## Mean nearest-neighbour distance and surface energy computed for a set of films that contain calcium

The table lists the mean nearest-neighbour distance and surface energy of 9 films that contain calcium, calculated with PET-OMat-S in UPET.

| crystal | crystal structure | film | mean nearest-neighbour distance (Å) | surface energy (J/m²) |
|---|---|---|---|---|
| CaFe2AsP(100) | I4mm | 7.8 Å | 2.352 | 1.422 |
| CaNi2Si2(100) | I4/mmm | 4.0 Å | 2.376 | 1.280 |
| CaV2As2(11-20) | P-3m1 | 5.9 Å | 2.486 | 0.921 |
| CaLiAs(10-10) | P-62m | 12.4 Å | 2.778 | 0.868 |
| Ca3SeS2(11-20) | P-6m2 | 10.0 Å | 2.758 | 0.740 |
| CaMgGe(110) | half-Heusler | 19.2 Å | 2.885 | 0.675 |
| Ca2Bi(100) | I4/mmm | 12.1 Å | 3.272 | 0.507 |
| Ca2AuN(010) | Cmcm | 4.9 Å | 2.543 | 0.505 |
| CsRb4Ca2As3(100) | I4/mmm | 10.9 Å | 3.329 | 0.185 |

Of all entries, the mean nearest-neighbour distance of CsRb4Ca2As3(100) was largest (3.329 Å), and that of CaFe2AsP(100) was smallest (2.352 Å). As a tendency, the surface energy was lower for crystals with a larger mean nearest-neighbour distance. CaLiAs(10-10) and Ca2AuN(010) did not follow this tendency. CaLiAs(10-10) had the larger mean nearest-neighbour distance of the two (2.778 Å against 2.543 Å), but its surface energy of 0.868 J/m² was higher than the 0.505 J/m² of Ca2AuN(010).